# Calculated electron affinity, band gap and ionisation energy of films that contain nitrogen

The table below gives the electron affinity, band gap and ionisation energy of 8 films that contain nitrogen, calculated with vdW-DF-cx in SIESTA 5.4.2. The structures were not relaxed in these calculations but had been relaxed with PBEsol before.

| crystal | crystal structure | film | electron affinity (eV) | band gap (eV) | ionisation energy (eV) |
|---|---|---|---|---|---|
| Mg2Be4P3N(010) | Cm | 3.5 Å | 2.877 | 2.5 | 5.34 |
| Ga2PN(11-20) | R3m | 3.5 Å | 3.120 | 2.5 | 5.57 |
| Sc2AlN3(010) | C2/c | 13.9 Å | 3.433 | 0.4 | 3.84 |
| Si3N4(0001) | P6_3/m | 5.8 Å | 3.853 | 2.3 | 6.14 |
| GaN(10-10) | wurtzite | 8.3 Å | 3.966 | 1.7 | 5.66 |
| ZnGeN2(010) | Pna2_1 | 9.6 Å | 4.190 | 1.7 | 5.92 |
| Ge2N2O(110) | Cmc2_1 | 14.8 Å | 4.527 | 2.0 | 6.55 |
| B2PN(11-20) | R3m | 8.7 Å | 4.662 | 0.2 | 4.86 |

Crystals with a larger electron affinity tend, on the whole, to have a smaller band gap. This does not hold for Ge2N2O(110) and Sc2AlN3(010). The electron affinity of Ge2N2O(110) is larger, at 4.527 eV against 3.433 eV, but its band gap is larger, at 2.0 eV against 0.4 eV. Of the crystals in the table, B2PN(11-20) has the largest electron affinity, at 4.662 eV, and Mg2Be4P3N(010) has the smallest electron affinity, at 2.877 eV.